Calculated values of longitudinal speed of sound and transverse speed of sound are reported here for 13 crystals of space group C2. They were obtained with SevenNet 0.13.0 at the SevenNet-0 level.

\begin{tabular}{lrr}
\hline
crystal & longitudinal speed of sound (km/s) & transverse speed of sound (km/s) \\
\hline
Si5SnC6 & 9.31 & 5.237 \\
Si3Ge3N8 & 8.97 & 4.970 \\
Zr2Hf2TiAlN6 & 7.01 & 3.703 \\
CdSi2SnO7 & 6.70 & 3.403 \\
Zr6Hf4VAlN12 & 6.51 & 3.185 \\
LaLuSi2O7 & 6.03 & 3.057 \\
LaLuTa2O8 & 5.01 & 2.576 \\
Li2Ga2SeS3 & 4.35 & 2.377 \\
AlGa3Cd2S8 & 4.09 & 2.300 \\
Li2Ga2TeS3 & 3.98 & 2.065 \\
Li2Ga2Se3S & 3.81 & 2.059 \\
Li2Ga2TeSe3 & 3.29 & 1.680 \\
GeSn3F8 & 1.83 & 1.129 \\
\hline
\end{tabular}

Sorting by longitudinal speed of sound and sorting by transverse speed of sound lead to identical orders for all crystals listed. The mean transverse speed of sound is 4.167 km/s for the 4 crystals that contain silicon and 2.342 km/s for those that do not.